Calculated bulk modulus and mean nearest-neighbour distance of crystals of space group R-3m

The table lists the bulk modulus and mean nearest-neighbour distance of 12 crystals of space group R-3m, calculated with MACE-MPA-0 in MACE.

| crystal | bulk modulus (GPa) | mean nearest-neighbour distance (Å) |
|---|---|---|
| HfNb3O8 | 280.0 | 2.171 |
| NbCrN2 | 275.9 | 2.096 |
| ZrHf4N5 | 271.4 | 2.260 |
| YAlN2 | 186.5 | 2.209 |
| CoIrSi4 | 174.8 | 2.336 |
| La4ZrHf3O14 | 169.8 | 2.166 |
| AlNiCu2 | 131.1 | 2.550 |
| Mn3Ga2Co3 | 128.1 | 2.478 |
| Si4Ge | 82.0 | 2.373 |
| Pb5SeS4 | 48.4 | 3.023 |
| SnPbCl4 | 38.8 | 3.029 |
| Li4GaIn2As | 37.6 | 2.765 |

Crystals with a higher bulk modulus tend to have a smaller mean nearest-neighbour distance. ZrHf4N5 and La4ZrHf3O14 depart from this. ZrHf4N5 has the higher bulk modulus (271.4 GPa against 169.8 GPa), yet its mean nearest-neighbour distance is larger (2.260 Å against 2.166 Å). A further exception is AlNiCu2, which has a higher bulk modulus than Si4Ge (131.1 GPa against 82.0 GPa), yet its mean nearest-neighbour distance is larger: 2.550 Å against 2.373 Å. HfNb3O8 shows the highest bulk modulus of the set, 280.0 GPa, and Li4GaIn2As the lowest, 37.6 GPa. Dividing the table by whether the crystals contain nitrogen gives 3 crystals with a mean bulk modulus of 244.6 GPa and a remainder with a mean of 121.2 GPa.